# Survey of densities of states near the Fermi level in crystals of four elements

Calculations with PBEsol in FLEUR gave the densities of states near the Fermi level of the 7 crystals of four elements shown below. The structures used here are those obtained by relaxation with r2SCAN. The mean atomic mass follows directly from each formula and is not a calculated quantity.

| crystal | mean atomic mass (u) | DOS within 0.2 eV of the Fermi level (states/eV per atom) |
|---|---|---|
| Mg2Co3Ni3C2 (P4mm) | 42.6 | 0.7 |
| Co4AsC2Cl (P-6m2) | 46.3 | 0.5 |
| Rb2TeBrF6 (Fm-3m) | 49.2 | 0.4 |
| Cs2NaVCl6 (Fm-3m) | 55.2 | 0.8 |
| PdRuSiGe (P2_1) | 77.1 | 0.2 |
| LaPt2B2C (I4/mmm) | 93.8 | 0.4 |
| Ta3Nb3AlPt (R3) | 130.5 | 1.3 |

The data give no clear trend of mean atomic mass with density of states near the Fermi level. Of all entries, Ta3Nb3AlPt has the highest density of states near the Fermi level, at 1.3 states/eV per atom. PdRuSiGe has the lowest, at 0.2 states/eV per atom.